**Distance to the site's neighbours and change in volume per atom of point defects in crystals that contain caesium**

For 7 point defects in crystals that contain caesium, the distance to the site's neighbours and change in volume per atom were calculated with CHGNet 0.3.0, using the chgnet package, and are listed in the table.

| crystal | crystal structure | defect | mean distance to neighbours (Å) | change in volume (%) |
|---|---|---|---|---|
| Cs3BrCl2 | P-3m1 | O-doped, cell of 24 atoms | 3.1776 | −4.81 |
| CsK3Br4 | Im-3m | 25% Se | 3.5741 | −1.73 |
| CsMnI3 | P6_3/mmc | K-doped, cell of 30 atoms | 4.2014 | −1.10 |
| Cs2GeCl6 | Fm-3m | Al-doped, cell of 36 atoms | 2.3523 | −1.08 |
| Cs2TiPCl | P-6m2 | As-doped, cell of 35 atoms | 2.5634 | 0.30 |
| Cs2CdPbCl6 | P4/mmm | Se-doped, cell of 40 atoms | 2.7379 | 0.36 |
| CsKMnH6 | F-43m | Cr-doped, cell of 36 atoms | 1.6305 | 1.15 |

In most cases, a crystal whose distance to the site's neighbours is larger has a smaller change in volume per atom. The trend does not hold for K-doped CsMnI3 and O-doped Cs3BrCl2. Although K-doped CsMnI3 has a larger distance to the site's neighbours (4.2014 Å versus 3.1776 Å), its change in volume per atom is larger, at −1.10 % compared with −4.81 %. The same kind of exception appears for Se-doped Cs2CdPbCl6 and Al-doped Cs2GeCl6. Of the two, Se-doped Cs2CdPbCl6 has the larger distance to the site's neighbours, 2.7379 Å against 2.3523 Å, but its change in volume per atom is larger: 0.36 % against −1.08 % for Al-doped Cs2GeCl6.